# Computed band gaps of crystals of space group P-3m1

This file holds band gaps for 15 crystals of space group P-3m1. The values come from PBE calculations run in FLEUR. Before these calculations, all structures had been relaxed with rev-vdW-DF2. Mean atomic mass comes from the chemical formula, not from the calculations.

| crystal | band gap (eV) | mean atomic mass (u) |
|---|---|---|
| Sc2Ge2O5 | 0.97 | 35.0 |
| Sc2Ge2S5 | 0.92 | 43.9 |
| Sc2Ge2Se5 | 0.77 | 70.0 |
| MoTeSe | 0.46 | 100.8 |
| GeBi4Te7 | 0.43 | 150.1 |
| SnBi4Te7 | 0.34 | 154.0 |
| In2Ge2O5 | 0.27 | 50.5 |
| Ge2Sb2Te5 | 0.26 | 114.1 |
| Au2Ge2Te5 | 0.00 | 130.8 |
| PtMoSe4 | 0.00 | 101.2 |
| FeI2 | 0.00 | 103.2 |
| FeCl2 | 0.00 | 42.2 |
| FeBr2 | 0.00 | 71.9 |
| Al2Ge2O5 | 0.00 | 31.0 |
| Ga2Ge2Te5 | 0.00 | 102.5 |

Knowing the mean atomic mass of a crystal here does not help predict its band gap. MoTeSe and PtMoSe4 have nearly the same mean atomic mass (100.8 u and 101.2 u). Their band gap differs clearly: 0.46 eV against 0.00 eV. For the 3 crystals that contain scandium, the band gap averages 0.89 eV. For the remaining crystals it averages 0.15 eV.